Calculations with PBEsol in VASP give the maximum zone-centre phonon frequency without LO shift and volume per atom of the 10 crystals that contain arsenic listed here. The mean atomic mass follows from the formula alone and does not come from the calculations.

| crystal | max. phonon at Γ, no LO shift (cm⁻¹) | mean atomic mass (u) | volume per atom (Å³) |
|---|---|---|---|
| SrSn2As2 (R-3m) | 191.3 | 95 | 27.13 |
| AlIn3SbAs3 (P3m1) | 298.0 | 90 | 28.38 |
| CsAsBr4 (Cmmm) | 202.2 | 88 | 39.52 |
| CdSnAsP (R3m) | 278.6 | 84 | 26.68 |
| In5AsP4 (R3m) | 326.1 | 77 | 25.95 |
| In6AsP5 (P3m1) | 327.9 | 77 | 25.85 |
| GaAs (rock salt) | 127.9 | 72 | 18.67 |
| Ga4As3P (Cm) | 341.9 | 67 | 21.98 |
| As2O3 (P-3m1) | 481.7 | 40 | 11.44 |
| LiMgAs (Pnma) | 397.4 | 35 | 19.56 |

The highest maximum zone-centre phonon frequency without LO shift in the table belongs to As2O3 (481.7 cm⁻¹), the lowest to GaAs (127.9 cm⁻¹). There is a tendency for the mean atomic mass to be lower where the maximum zone-centre phonon frequency without LO shift is higher. One counterexample is AlIn3SbAs3, whose maximum zone-centre phonon frequency without LO shift of 298.0 cm⁻¹ is higher than that of GaAs (127.9 cm⁻¹), although its mean atomic mass, 90 u, is higher than the 72 u of GaAs.